Computed elastic constant C33, elastic constant C44 and elastic constant C13: crystals of space group R3 that contain oxygen

In the table, 11 crystals of space group R3 that contain oxygen are given with their elastic constant C33, elastic constant C44 and elastic constant C13, which were obtained from CHGNet 0.3.0 calculations in the chgnet package. It should be kept in mind that some of these crystals exist only on paper. Calculations of this kind do not establish whether they can be made.

```
crystal	C33 (GPa)	C44 (GPa)	C13 (GPa)
Li2TiMoO6	90	12	28
TiAl2BiO6	184	45	60
Mn2InBiO6	108	33	65
ZrFe2PbO6	129	29	73
Fe2RuBiO6	92	30	76
Ti2FeNiO6	161	38	92
LaScRuBiO6	100	34	97
ScFe3O6	184	53	99
TiRu2PbO6	135	21	122
InNi2PO6	254	43	124
VIr3O6	163	66	165
```

- The highest elastic constant C44 in the table is found for VIr3O6 (66 GPa), the lowest for Li2TiMoO6 (12 GPa).
- Crystals with a higher elastic constant C44 tend to have a higher elastic constant C33 as well.
- An exception is found for LaScRuBiO6 and TiRu2PbO6: the elastic constant C44 of LaScRuBiO6 is higher (34 GPa against 21 GPa), yet its elastic constant C33 is lower (100 GPa against 135 GPa).